Below are volume per atom and density for 11 crystals of space group Imm2 that contain tellurium. The values come from MACE-MPA-0 calculations run in MACE 0.3.16. Mean atomic masses come from the formulas, not from the calculations.

| crystal | volume per atom (Å³) | density (g/cm³) | mean atomic mass (u) |
|---|---|---|---|
| Zn5TeSeS3 | 22.6 | 4.62 | 63 |
| CaZn2TeS2 | 26.8 | 3.74 | 60 |
| Zn3Te2Se | 27.6 | 5.31 | 88 |
| Cu2GeTe3 | 27.8 | 5.81 | 97 |
| ScSbTe2Se | 29.0 | 5.74 | 100 |
| Sn2Pb3Te3S2 | 31.3 | 6.92 | 131 |
| Ga2Te3 | 32.6 | 5.32 | 104 |
| Cd3Te2Se | 34.4 | 5.41 | 112 |
| Hg3Te2Se | 35.0 | 7.40 | 156 |
| Mg2Hg3Te5 | 36.1 | 5.93 | 129 |
| MgCdHgTe3 | 36.3 | 5.50 | 120 |

Of all entries, Hg3Te2Se shows the highest density (7.40 g/cm³) and CaZn2TeS2 the lowest (3.74 g/cm³). As a rule, where the mean atomic mass is higher, the density is higher too.

Against the trend, Cd3Te2Se has a higher mean atomic mass than Cu2GeTe3, 112 u against 97 u, and a density that is lower, 5.41 g/cm³ against 5.81 g/cm³. Why is Cd3Te2Se less dense than Cu2GeTe3 when its atoms are heavier? Its volume per atom is 34.4 Å³, against 27.8 Å³. Density is mean atomic mass divided by volume per atom, so the extra room accounts for it. Only one element changes in the series Zn3Te2Se 5.31 g/cm³, Cd3Te2Se 5.41 g/cm³, Hg3Te2Se 7.40 g/cm³. The density rises at every step down the group.